The table below lists the minimum direct gaps of 11 crystals that contain sulfur, as calculated with HSE06@PBE in GPAW. Before these calculations, the structures had been relaxed using PBEsol. The mean atomic mass was determined from the chemical formula and not from the calculations.

```
crystal             minimum direct gap (eV)  mean atomic mass (u)
NaCSN (Pbcm)                            5.4                  20.3
SrMgS2 (R-3m)                           4.3                  44.0
CsLuS2 (R-3m)                           3.8                  93.0
YPS4 (I-4)                              3.3                  41.4
AlAgS2 (P3m1)                           3.0                  49.7
LiAgP2S6 (C2)                           2.7                  36.9
Bi2SO2 (I4/mmm)                         2.3                  96.4
NaNbS2 (P6_3/mmc)                       1.9                  45.0
Zn6Cd2Se3S5 (P3m1)                      1.7                  63.4
Au8SO3 (P-42m)                          1.5                 138.0
Pb3Se2S (P-3m1)                         0.6                 135.3
```

A smaller minimum direct gap was usually found in the crystals whose mean atomic mass was higher. One exception was CsLuS2, whose mean atomic mass of 93.0 u was higher than the 36.9 u of LiAgP2S6, while its minimum direct gap, 3.8 eV, was larger than that of LiAgP2S6, 2.7 eV. No crystal in the table exceeded NaCSN in minimum direct gap (5.4 eV), and none fell below Pb3Se2S (0.6 eV).